## Crystals of space group P-3m1 that contain sulfur and their shear modulus, formation energy and basal-plane lattice thermal conductivity at 300 K

This table covers 6 crystals of space group P-3m1 that contain sulfur. For each, it gives the shear modulus, formation energy and basal-plane lattice thermal conductivity at 300 K. We calculated them with PBEsol in VASP 6.6.1.

| crystal | shear modulus (GPa) | formation energy (eV/atom) | basal-plane lattice thermal conductivity at 300 K (W/(m K)) |
|---|---|---|---|
| CdPb2Te2S | 21.27 | -0.3858 | 1.0 |
| Ba3SeS2 | 24.84 | -2.1198 | 3.9 |
| Pb3SeS2 | 32.06 | -0.5455 | 1.5 |
| KIrS2 | 41.58 | -0.7547 | 27.2 |
| Ca2MgS3 | 42.46 | -1.9464 | 10.1 |
| Y2SO2 | 69.80 | -3.3187 | 17.3 |

In this table, the basal-plane lattice thermal conductivity at 300 K of KIrS2 is the highest, at 27.2 W/(m K). That of CdPb2Te2S is the lowest, at 1.0 W/(m K). The shear modulus and the basal-plane lattice thermal conductivity at 300 K tend to rise together. A higher shear modulus usually goes with a higher basal-plane lattice thermal conductivity at 300 K. Pb3SeS2 and Ba3SeS2 break the pattern. The shear modulus is 32.06 GPa for Pb3SeS2 and 24.84 GPa for Ba3SeS2. The basal-plane lattice thermal conductivity at 300 K is 1.5 W/(m K) for Pb3SeS2 and 3.9 W/(m K) for Ba3SeS2, so that of Pb3SeS2 is lower.